We compute the ionisation energy and minimum direct gap of 17 films with (110) faces with LDA, using CP2K 2026.2, and collect the results in the table. Before these calculations, we relax the crystal structures with PBE.

```
crystal        crystal structure              film  ionisation energy (eV)  minimum direct gap (eV)
CsRbGeF6(110)              F-43m             6.4 Å                     8.3                     5.88
LaOF(110)           half-Heusler             4.1 Å                     5.7                     4.31
Y2Si2O7(110)                C2/m            10.8 Å                     6.7                     4.05
Na4H3F(110)               P4/mmm             4.8 Å                     4.5                     3.16
BN(110)              zinc blende             5.1 Å                     6.8                     3.15
MgZnTe2(110)              Pmc2_1             7.8 Å                     5.8                     2.02
SiC(110)             zinc blende  13.9 Å, H-capped                     5.0                     1.78
GaCuSe2(110)               I-42d             4.0 Å                     5.7                     1.77
ZnO(110)             zinc blende             4.9 Å                     6.3                     1.51
BAs(110)             zinc blende            15.3 Å                     5.3                     1.42
SiGe(110)            zinc blende   9.9 Å, H-capped                     4.4                     1.12
YN(110)                rock salt             6.9 Å                     3.2                     0.98
GaAs(110)            zinc blende            10.2 Å                     5.0                     0.79
InSb(110)            zinc blende             9.4 Å                     4.7                     0.65
Sc2AlN3(110)              I4/mmm            11.0 Å                     4.0                     0.60
NaAlAsI(110)                Fmmm             8.8 Å                     4.5                     0.60
ZrGeTe4(110)              Cmc2_1            11.5 Å                     4.9                     0.48
```

Crystals with a larger minimum direct gap mostly have a higher ionisation energy as well. Na4H3F(110) and BAs(110) run against this tendency: Na4H3F(110) has the larger minimum direct gap of the two (3.16 eV against 1.42 eV), yet its ionisation energy, 4.5 eV, is lower than that of BAs(110), 5.3 eV. Another exception involves YN(110) and ZrGeTe4(110). Although the minimum direct gap of YN(110) is larger (0.98 eV against 0.48 eV), the ionisation energy of YN(110) is lower than that of ZrGeTe4(110) (3.2 eV against 4.9 eV). For the 3 crystals that contain fluorine, the mean minimum direct gap is 4.45 eV, while the remaining crystals average 1.49 eV. Of all entries, CsRbGeF6(110) has the largest minimum direct gap, at 5.88 eV, and ZrGeTe4(110) has the smallest, at 0.48 eV. Na4H3F(110) and BN(110) have nearly the same minimum direct gap (3.16 eV and 3.15 eV) but clearly different values of the ionisation energy (4.5 eV and 6.8 eV).